### Degree of spin polarisation near the Fermi level and maximum atomic spin moment of crystals of space group P3m1: calculated values

We calculated the degree of spin polarisation near the Fermi level and maximum atomic spin moment of 6 crystals of space group P3m1 using PBE as implemented in VASP. The table below collects the values. The calculations started from structures that had already been relaxed with LDA.

<table>
<tr><th>crystal</th><th>degree of spin polarisation (%)</th><th>max. spin moment of an atom (μB)</th></tr>
<tr><td>CoIrRu</td><td>7</td><td>1.2</td></tr>
<tr><td>MnFe3NiPt</td><td>9</td><td>2.4</td></tr>
<tr><td>Ti3V3C4</td><td>15</td><td>0.7</td></tr>
<tr><td>Fe3NiPtRu</td><td>29</td><td>2.5</td></tr>
<tr><td>Fe3CoNiPt</td><td>35</td><td>2.6</td></tr>
<tr><td>Fe3NiPdPt</td><td>50</td><td>2.8</td></tr>
</table>

Broadly, the crystals with the larger maximum atomic spin moments were also those with the higher degrees of spin polarisation near the Fermi level. Not every pair followed this tendency. CoIrRu had the larger maximum atomic spin moment (1.2 μB against 0.7 μB for Ti3V3C4), yet its degree of spin polarisation near the Fermi level was lower: 7 % against 15 %. The largest maximum atomic spin moment belonged to Fe3NiPdPt (2.8 μB), the smallest to Ti3V3C4 (0.7 μB).